The following table holds formation energy and band gap of 8 crystals that contain oxygen, as computed with mBEEF in VASP 6.6.1.

```
crystal	structure	formation energy (eV/atom)	band gap (eV)
LiCuIr2O6	R3	-0.93	0.00
IrWO4	Cmmm	-1.41	0.00
TaFePb2O6	P4/mmm	-1.92	0.00
TaNbBi2O8	P2	-2.32	2.58
HfWO4	I4_1md	-2.72	0.00
KNbO3	R3m	-2.80	3.33
MgTaVO6	Cm	-2.83	2.80
LiNbO3	R3c	-2.85	4.19
```

The table shows the formation energy mostly running against the band gap: larger band gap, lower formation energy. TaNbBi2O8 and HfWO4 do not fit the tendency. With the larger band gap (2.58 eV against 0.00 eV), TaNbBi2O8 still has the higher formation energy (-2.32 eV/atom against -2.72 eV/atom). For the 3 entries that contain niobium, the mean band gap comes to 3.37 eV. The other entries give 0.56 eV.